## Crystals that contain iron compared by bulk modulus, maximum zone-centre phonon frequency without LO shift and shear modulus

The table lists bulk modulus, maximum zone-centre phonon frequency without LO shift and shear modulus for 12 crystals that contain iron. All values were calculated with PET-OMat-S in UPET.

```json
[
  {"crystal": "CsFeNiAs2", "structure": "I-4m2", "bulk modulus (GPa)": 39, "max. phonon at Γ, no LO shift (cm⁻¹)": 285, "shear modulus (GPa)": 22},
  {"crystal": "CrGaFeCo", "structure": "F-43m", "bulk modulus (GPa)": 125, "max. phonon at Γ, no LO shift (cm⁻¹)": 261, "shear modulus (GPa)": 33},
  {"crystal": "FeAgPd6", "structure": "P4/mmm", "bulk modulus (GPa)": 145, "max. phonon at Γ, no LO shift (cm⁻¹)": 210, "shear modulus (GPa)": 50},
  {"crystal": "Zr2FePd3", "structure": "R-3m", "bulk modulus (GPa)": 147, "max. phonon at Γ, no LO shift (cm⁻¹)": 309, "shear modulus (GPa)": 57},
  {"crystal": "Fe7Si4", "structure": "P-6m2", "bulk modulus (GPa)": 173, "max. phonon at Γ, no LO shift (cm⁻¹)": 423, "shear modulus (GPa)": 63},
  {"crystal": "MnFe2Ni3Pd2", "structure": "Pmm2", "bulk modulus (GPa)": 159, "max. phonon at Γ, no LO shift (cm⁻¹)": 254, "shear modulus (GPa)": 67},
  {"crystal": "VFeO3", "structure": "R32", "bulk modulus (GPa)": 181, "max. phonon at Γ, no LO shift (cm⁻¹)": 755, "shear modulus (GPa)": 68},
  {"crystal": "Fe2NiPdB2", "structure": "Cm", "bulk modulus (GPa)": 185, "max. phonon at Γ, no LO shift (cm⁻¹)": 519, "shear modulus (GPa)": 75},
  {"crystal": "FeCoNi2", "structure": "Pmmm", "bulk modulus (GPa)": 188, "max. phonon at Γ, no LO shift (cm⁻¹)": 272, "shear modulus (GPa)": 85},
  {"crystal": "MnFe2Ni12Pt", "structure": "R-3m", "bulk modulus (GPa)": 183, "max. phonon at Γ, no LO shift (cm⁻¹)": 293, "shear modulus (GPa)": 91},
  {"crystal": "Fe3Pd", "structure": "P-6m2", "bulk modulus (GPa)": 158, "max. phonon at Γ, no LO shift (cm⁻¹)": 278, "shear modulus (GPa)": 112},
  {"crystal": "MnFeB", "structure": "Ima2", "bulk modulus (GPa)": 166, "max. phonon at Γ, no LO shift (cm⁻¹)": 584, "shear modulus (GPa)": 132}
]
```

The trend is positive. A higher bulk modulus usually comes with a higher shear modulus. Compare VFeO3 with Fe3Pd. The bulk modulus of VFeO3 is higher, at 181 GPa against 158 GPa. The shear modulus of VFeO3 is lower, at 68 GPa against 112 GPa. This breaks the trend. One more case is Fe2NiPdB2 against MnFeB. For bulk modulus, Fe2NiPdB2 has 185 GPa and MnFeB has 166 GPa. For shear modulus, Fe2NiPdB2 has 75 GPa and MnFeB has 132 GPa. Fe2NiPdB2 thus combines the higher bulk modulus with the lower shear modulus. By bulk modulus, MnFe2Ni3Pd2 and Fe3Pd are almost equal, at 159 GPa and 158 GPa. By shear modulus, they are not, at 67 GPa and 112 GPa. The 3 crystals that contain manganese have a mean shear modulus of 97 GPa. The others average 63 GPa. For shear modulus, MnFeB leads with 132 GPa. CsFeNiAs2 comes last with 22 GPa.